Calculated formation energies for crystals that contain silicon

Entries: 9 crystals that contain silicon. Columns: formation energies, as calculated with PBEsol in VASP 6.6.1. Mean atomic mass comes from the formula alone, not from the calculations.

| crystal | structure | mean atomic mass (u) | formation energy (eV/atom) |
|---|---|---|---|
| SiGeO4 | Pnc2 | 27.5 | −2.2442 |
| La2Ru6SiGe3 | P-6m2 | 94.2 | −0.4846 |
| Cd2SiSnAs4 | Aem2 | 83.9 | −0.0660 |
| SiGe2C5 | I-42m | 29.2 | 0.4273 |
| Co3Pt2Si10 | C2/m | 56.5 | −0.5622 |
| Si4Ge5Sn | Imm2 | 59.4 | 0.0488 |
| Ti2GaSi | P6_3/mmc | 48.4 | −0.3369 |
| Mo2SiC | R-3m | 58.0 | −0.1556 |
| TaW4Si7Ge3 | Cm | 88.7 | −0.3222 |

No clear link between the formation energy and the mean atomic mass is visible here. SiGe2C5 has the highest formation energy (0.4273 eV/atom), SiGeO4 the lowest (−2.2442 eV/atom).